Table of Poisson's ratio, mean nearest-neighbour distance and longitudinal speed of sound for crystals of three elements

For 9 crystals of three elements I computed the Poisson's ratio, mean nearest-neighbour distance and longitudinal speed of sound using MACE-MPA-0 as implemented in MACE. The values are collected below.

```json
[
  {"crystal": "TiNb3C4", "structure": "Pm-3m", "Poisson's ratio": 0.2478, "mean nearest-neighbour distance (Å)": 2.23, "longitudinal speed of sound (km/s)": 8.983},
  {"crystal": "NbNi2Si2", "structure": "I4/mmm", "Poisson's ratio": 0.3269, "mean nearest-neighbour distance (Å)": 2.35, "longitudinal speed of sound (km/s)": 6.370},
  {"crystal": "V6NiSi", "structure": "P-4m2", "Poisson's ratio": 0.2914, "mean nearest-neighbour distance (Å)": 2.38, "longitudinal speed of sound (km/s)": 6.504},
  {"crystal": "CoPtSi", "structure": "half-Heusler", "Poisson's ratio": 0.3406, "mean nearest-neighbour distance (Å)": 2.43, "longitudinal speed of sound (km/s)": 4.891},
  {"crystal": "TaWMo2", "structure": "Cmm2", "Poisson's ratio": 0.3369, "mean nearest-neighbour distance (Å)": 2.73, "longitudinal speed of sound (km/s)": 5.822},
  {"crystal": "CsErSe4", "structure": "P4/nbm", "Poisson's ratio": 0.3014, "mean nearest-neighbour distance (Å)": 2.75, "longitudinal speed of sound (km/s)": 3.269},
  {"crystal": "BaSrPt10", "structure": "P6/mmm", "Poisson's ratio": 0.3302, "mean nearest-neighbour distance (Å)": 2.79, "longitudinal speed of sound (km/s)": 3.980},
  {"crystal": "PtRhW6", "structure": "P4/mmm", "Poisson's ratio": 0.3844, "mean nearest-neighbour distance (Å)": 2.79, "longitudinal speed of sound (km/s)": 4.501},
  {"crystal": "Ge2Sn5Pb3", "structure": "R3m", "Poisson's ratio": 0.3783, "mean nearest-neighbour distance (Å)": 2.80, "longitudinal speed of sound (km/s)": 2.674}
]
```

The highest longitudinal speed of sound here belongs to TiNb3C4, at 8.983 km/s. At the other end is Ge2Sn5Pb3, with 2.674 km/s. As a rule, a larger mean nearest-neighbour distance goes with a lower longitudinal speed of sound in this table. PtRhW6 does not fit this: its mean nearest-neighbour distance is larger than that of CsErSe4 (2.79 Å against 2.75 Å), yet its longitudinal speed of sound is higher (4.501 km/s against 3.269 km/s).